## Calculated density, density of states near the Fermi level and formation energy of crystals of space group R-3m

The following table gives the density, density of states near the Fermi level and formation energy of 12 crystals of space group R-3m, as calculated in VASP 6.6.1 with LAK.

| crystal | density (g/cm³) | DOS within 0.2 eV of the Fermi level (states/eV per atom) | formation energy (eV/atom) |
|---|---|---|---|
| CaSi2 | 2.4 | 0.127 | −0.34 |
| Sc2AsS | 4.1 | 0.386 | −1.74 |
| GeSb2S4 | 4.3 | 0.389 | −0.01 |
| Sc2AsO | 4.7 | 0.418 | −2.03 |
| Sc2AsSe | 4.8 | 0.428 | −1.59 |
| Sc2AsTe | 5.1 | 0.479 | −1.31 |
| TiTaSi2 | 7.0 | 0.528 | −0.20 |
| Zr2Nb2CN3 | 7.3 | 0.347 | −1.25 |
| Mo2N | 9.2 | 0.540 | −0.26 |
| Zr2Hf2CN3 | 10.0 | 0.292 | −1.65 |
| AlCu2Pt | 10.4 | 0.378 | −0.19 |
| Hf5C2N3 | 13.1 | 0.208 | −1.59 |

The highest density of states near the Fermi level in the table belongs to Mo2N (0.540 states/eV per atom), and the lowest belongs to CaSi2 (0.127 states/eV per atom). No consistent pattern links the density of states near the Fermi level to the formation energy here. The series Sc2AsO 0.418 states/eV per atom, Sc2AsS 0.386 states/eV per atom, Sc2AsSe 0.428 states/eV per atom, Sc2AsTe 0.479 states/eV per atom replaces one element by the next one down its group. The density of states near the Fermi level does not change in a single direction along it. Taking the 3 crystals that contain carbon as one group, their mean density of states near the Fermi level is 0.282 states/eV per atom. The remaining crystals have a mean of 0.408 states/eV per atom.